The table below lists the gap between filled and empty levels and maximum atomic spin moment of 17 point defects in crystals that contain oxygen. I calculated all values with HSE06 in VASP. The geometries were fixed in advance by a relaxation with PBEsol, and these calculations used them as they were.

| crystal | crystal structure | defect | gap between filled and empty levels (eV) | max. spin moment of an atom (μB) |
|---|---|---|---|---|
| LaAlO3 | R-3c | As-doped, cell of 40 atoms | 1.03 | 0.34 |
| GeSn3O8 | Immm | Sn vacancy (site 2 of 2), cell of 23 atoms | 0.25 | 0.56 |
| SiCO4 | P2_1 | B-doped, cell of 24 atoms | 0.57 | 0.36 |
| Na3In2CoO6 | C2/m | 5.56% N | 1.96 | 0.47 |
| HfTiO4 | Pmc2_1 | Hf vacancy, cell of 23 atoms | 1.30 | 0.94 |
| LaYO3 | P3m1 | 16.7% Ca | 0.15 | 0.10 |
| ZnSiO3 | Ibam | 12.5% In | 0.74 | 0.39 |
| La2TaNbO8 | C2 | As-doped, cell of 24 atoms | 1.57 | 0.37 |
| K2V2MnO7 | P-42_1m | V vacancy, cell of 23 atoms | 0.00 | 4.13 |
| NiO | R-3m | O interstitial, cell of 29 atoms | 4.45 | 1.63 |
| ScAl2InO6 | R3 | Sc vacancy, cell of 39 atoms | 0.70 | 0.59 |
| AlGaO3 | – | Hg-doped, sheet, cell of 35 atoms | 0.37 | 0.18 |
| ZnCdSiO4 | I2_12_12_1 | P-doped, cell of 28 atoms | 2.15 | 0.36 |
| Mn3O4 | I4_1/amd | Sn-doped, cell of 28 atoms | 0.00 | 4.43 |
| SiO2 | C2 | 25% Sb | 1.83 | 0.38 |
| TiO2 | C2 | Cl-doped, cell of 24 atoms | 1.06 | 0.49 |
| Ni2SiO4 | spinel | 25% Ga | 0.00 | 1.70 |

As far as this table goes, the gap between filled and empty levels does not follow the maximum atomic spin moment in any recognisable way.